Calculated distance to the site's neighbours and substitution energy for manganese-doped crystals that contain silicon

I ran r2SCAN+rVV10 calculations in the unnamed code for 9 manganese-doped crystals that contain silicon. The table gives their distance to the site's neighbours and substitution energy.

| crystal | crystal structure | defect | mean distance to neighbours (Å) | substitution energy (eV) |
|---|---|---|---|---|
| FeSi | CsCl type | Mn-doped, cell of 32 atoms | 2.35 | -0.32 |
| SiTe2 | CdI2 type | Mn-doped, cell of 27 atoms | 2.69 | -1.41 |
| In2Si2O7 | C2/m | Mn-doped, cell of 33 atoms | 2.05 | 0.07 |
| Si2N2O | Cmc2_1 | Mn-doped, cell of 40 atoms | 1.82 | 4.23 |
| CuRh2Si | Heusler | Mn-doped, cell of 32 atoms | 2.54 | -0.78 |
| MoSi2 | I4/mmm | Mn-doped, cell of 27 atoms | 2.56 | 1.29 |
| CoSi | P2_13 | Mn-doped, cell of 32 atoms | 2.56 | 1.12 |
| RuSi | CsCl type | Mn-doped, cell of 32 atoms | 2.45 | 0.68 |
| GaCuSiO4 | Cc | Mn-doped, cell of 42 atoms | 2.04 | -1.72 |

The substitution energy of Mn-doped Si2N2O is the highest here, 4.23 eV. The substitution energy of Mn-doped GaCuSiO4 is the lowest, -1.72 eV. Knowing the distance to the site's neighbours of a crystal here tells you little about its substitution energy. The defects are neutral. Their energies are for atoms exchanged with the pure elements.